Each of the 10 films that contain gallium in the table has its electron affinity, ionisation energy, surface energy and mean nearest-neighbour distance from a calculation with PBEsol, run in GPAW.

```
crystal            crystal structure    film  electron affinity (eV)  ionisation energy (eV)  surface energy (J/m²)  mean nearest-neighbour distance (Å)
Ga5Sb3As2(11-20)                 R3m   6.3 Å                    4.73                     4.8                  0.591                               2.5508
GaIn4Sb5(100)                   Imm2   6.8 Å                    4.51                     4.6                  0.485                               2.7504
GaBSbAs(11-20)                   R3m   7.7 Å                    4.34                     4.9                  0.774                               2.1899
GaTlTe2(101)                  I4/mcm   5.3 Å                    4.19                     4.9                  0.190                               2.7867
Ga3Sb2As(11-20)                 P3m1   8.5 Å                    4.01                     4.7                  0.546                               2.5455
GaIn2SbAs2(11-20)               P3m1   8.6 Å                    3.96                     4.8                  0.440                               2.5751
NaLiGa2Te4(100)                  I-4  10.1 Å                    3.71                     5.3                  0.352                               2.6472
AlGaBi2(11-20)                  P3m1   4.5 Å                    3.65                     4.8                  0.371                               2.7026
LiGaS2(010)                   Pna2_1  11.8 Å                    3.50                     6.4                  0.535                               2.2871
SrAl2GaAs(11-20)                P3m1   4.2 Å                    3.33                     4.0                  0.687                               2.6378
```

Of all entries, GaBSbAs(11-20) shows the highest surface energy and GaTlTe2(101) the lowest surface energy. The mean nearest-neighbour distance and the surface energy tend to move in opposite directions: a larger mean nearest-neighbour distance usually comes with a lower surface energy. The tendency does not hold for SrAl2GaAs(11-20) and LiGaS2(010). The mean nearest-neighbour distance of SrAl2GaAs(11-20) is larger (2.6378 Å against 2.2871 Å), but its surface energy is higher (0.687 J/m² against 0.535 J/m²).